# Volume per atom, lattice parameter c, lattice parameter b and density across a set of crystals of space group P2_1 that contain oxygen

Below are the volume per atom, lattice parameter c, lattice parameter b and density of 6 crystals of space group P2_1 that contain oxygen. All values come from calculations with PBE in SIESTA 5.4.2.

```
crystal    volume per atom (Å³)   c (Å)  b (Å)  density (g/cm³)
SiGeO4                   14.226  6.9547   4.97            3.204
AlGaO3                   14.133  5.6878   5.06            3.400
YTaO4                    12.156  5.4182   5.22            7.601
NaCaSiHO4                11.923  5.5003   7.12            2.719
CaLiSiHO4                11.060  5.3979   6.74            2.630
SiCO4                    10.669  4.4909   7.50            2.700
```

In general, a larger volume per atom goes with a larger lattice parameter c in this table. The tendency does not hold for YTaO4 and NaCaSiHO4. Of the two, YTaO4 has the larger volume per atom (12.156 Å³ against 11.923 Å³), while its lattice parameter c is smaller: 5.4182 Å against 5.5003 Å. At 6.9547 Å, the lattice parameter c of SiGeO4 is the largest in the set. That of SiCO4, 4.4909 Å, is the smallest. As volumes from PBE are usually slightly larger than measured, the resulting densities are usually slightly too low.